For 11 crystals that contain gallium the table gives band gaps. The numbers were calculated with PW91, run in PySCF 2.15.1. Before these calculations, the structures had been relaxed with PBEsol. Mean atomic mass is read off the composition, so it is not a result of the runs.

<table>
<tr><th>crystal</th><th>mean atomic mass (u)</th><th>band gap (eV)</th></tr>
<tr><td>GaBi (zinc blende)</td><td>139.35</td><td>0.00</td></tr>
<tr><td>Ga2In2SbAs3 (Pmm2)</td><td>89.45</td><td>0.00</td></tr>
<tr><td>GaAs (wurtzite)</td><td>72.32</td><td>0.39</td></tr>
<tr><td>AlGa3Sb2P2 (P3m1)</td><td>67.70</td><td>0.00</td></tr>
<tr><td>VGa2 (P6_422)</td><td>63.46</td><td>0.00</td></tr>
<tr><td>GaInP2 (P3m1)</td><td>61.62</td><td>0.62</td></tr>
<tr><td>Sr2GaSbO6 (Fm-3m)</td><td>46.27</td><td>0.90</td></tr>
<tr><td>AlGa3P4 (P3m1)</td><td>45.01</td><td>1.43</td></tr>
<tr><td>GaN (wurtzite)</td><td>41.87</td><td>1.90</td></tr>
<tr><td>Sc2GaN3 (P-3m1)</td><td>33.61</td><td>0.80</td></tr>
<tr><td>Al2GaN3 (P3m1)</td><td>27.62</td><td>3.05</td></tr>
</table>

A larger band gap usually comes with a lower mean atomic mass here, with some exceptions. Take GaAs and VGa2: the band gap is larger for GaAs (0.39 eV against 0.00 eV), but the mean atomic mass is higher (72.32 u against 63.46 u). AlGa3P4 and Sc2GaN3 likewise go against the tendency. Although AlGa3P4 has a larger band gap than Sc2GaN3 (1.43 eV and 0.80 eV), the mean atomic mass of AlGa3P4 is higher (45.01 u and 33.61 u). Split the table: the 3 crystals that contain nitrogen average 1.92 eV in band gap, the remaining ones 0.42 eV.

Keep in mind that PW91 usually gives band gaps below the measured ones. These results do not settle whether every crystal here can be made. Some of them are only known on paper.